## Calculated defect formation energy, outward shift of the neighbours and maximum shift of a host atom of gallium vacancies

Listed below are 19 gallium vacancies with their defect formation energy, outward shift of the neighbours and maximum shift of a host atom, all calculated with PBEsol using VASP.

| crystal | crystal structure | defect | defect formation energy (eV) | mean outward shift of neighbours (Å) | max. shift of a host atom (Å) |
|---|---|---|---|---|---|
| GaAlN2 | Cm | Ga vacancy (site 1 of 3), cell of 35 atoms | 7.7 | 0.17 | 0.18 |
| Ga6PN5 | P3m1 | Ga vacancy (site 6 of 6), cell of 35 atoms | 4.6 | 0.28 | 0.29 |
| GaIn3P4 | P-43m | Ga vacancy, cell of 31 atoms | 4.4 | -0.20 | 0.20 |
| AlGa2In3P6 | Pm | Ga vacancy (site 2 of 2), cell of 23 atoms | 4.4 | -0.20 | 0.42 |
| Ga2InP3 | Imm2 | Ga vacancy, cell of 29 atoms | 4.3 | -0.22 | 0.29 |
| AlGa3As2P2 | P3m1 | Ga vacancy (site 3 of 3), cell of 31 atoms | 3.7 | -0.16 | 0.35 |
| Al3Ga4As7 | C2 | Ga vacancy (site 1 of 2), cell of 27 atoms | 3.5 | -0.29 | 0.34 |
| Ga2CS | R3m | Ga vacancy (4-fold site), cell of 27 atoms | 3.1 | 0.34 | 0.34 |
| AlGaSbAs | P3m1 | Ga vacancy, cell of 35 atoms | 2.6 | -0.25 | 0.52 |
| Al3GaSb3As | R3m | Ga vacancy, cell of 31 atoms | 2.5 | -0.29 | 0.34 |
| GaP | R-3m | Ga vacancy, cell of 27 atoms | 2.4 | -0.03 | 0.51 |
| Ga2InSb2P | Imm2 | Ga vacancy (next to 2 P and 2 Sb), cell of 29 atoms | 2.2 | -0.24 | 0.48 |
| LaGa2 | P6/mmm | Ga vacancy, cell of 23 atoms | 2.1 | -0.06 | 0.06 |
| GaIn3Sb4 | Amm2 | Ga vacancy, cell of 31 atoms | 2.0 | -0.33 | 0.42 |
| GaBP2 | R3m | Ga vacancy, cell of 27 atoms | 1.9 | -0.33 | 0.45 |
| Ga4Sb3As | R3m | Ga vacancy (site 3 of 4), cell of 31 atoms | 1.8 | -0.36 | 0.40 |
| SrGa2 | P6/mmm | Ga vacancy, cell of 23 atoms | 0.8 | 0.06 | 0.06 |
| Ga5Pd | I4/mcm | Ga vacancy (9-fold site), cell of 23 atoms | 0.5 | -0.07 | 0.60 |
| LuGa3 | Cu3Au type | Ga vacancy, cell of 31 atoms | 0.5 | -0.04 | 0.07 |

Crystals that contain aluminium, 6 in number, have a mean defect formation energy of 4.1 eV, while the rest average 2.4 eV. In this set, the outward shift of the neighbours does not follow the defect formation energy in any clear way.